### Density, volume per atom and band gap of crystals of space group I-42m

This table holds calculated density, volume per atom and band gap for 10 crystals of space group I-42m. The method is PBE, and the program is SIESTA. Mean atomic mass comes straight from the formula, not from the calculations.

| crystal | mean atomic mass (u) | density (g/cm³) | volume per atom (Å³) | band gap (eV) |
|---|---|---|---|---|
| Cd4Te3Se | 113.9 | 5.5 | 34.7 | 0.587 |
| ZnAu2GeS4 | 82.5 | 6.2 | 22.1 | 0.000 |
| ZnAg2PbS4 | 77.1 | 5.1 | 24.9 | 0.000 |
| CsRbHf2Cu2N4 | 75.8 | 6.5 | 19.3 | 0.382 |
| Mg4Te3Se | 69.9 | 3.5 | 33.0 | 2.265 |
| ZnAg2SnS4 | 66.0 | 4.5 | 24.1 | 0.224 |
| ZnAg2GeS4 | 60.2 | 4.4 | 22.6 | 0.463 |
| ZnAg2SiS4 | 54.7 | 4.2 | 21.7 | 1.189 |
| TiCu4S4 | 47.8 | 4.4 | 18.0 | 1.467 |
| LaYAl2O6 | 37.8 | 5.8 | 10.8 | 3.631 |

The volume per atom ranges from 10.8 Å³ for LaYAl2O6 up to 34.7 Å³ for Cd4Te3Se. Crystals with a larger volume per atom mostly have a higher mean atomic mass too. Mg4Te3Se and ZnAu2GeS4 go against this. Mg4Te3Se has the larger volume per atom, 33.0 Å³ to 22.1 Å³, while its mean atomic mass of 69.9 u is lower than the 82.5 u of ZnAu2GeS4. ZnAg2SiS4 21.7 Å³, ZnAg2GeS4 22.6 Å³, ZnAg2SnS4 24.1 Å³, ZnAg2PbS4 24.9 Å³. Going down the group, the volume per atom rises at each step.

Measured band gaps are usually larger than those calculated with PBE. A calculation of this kind does not settle whether each crystal can be made. Several may exist only on paper.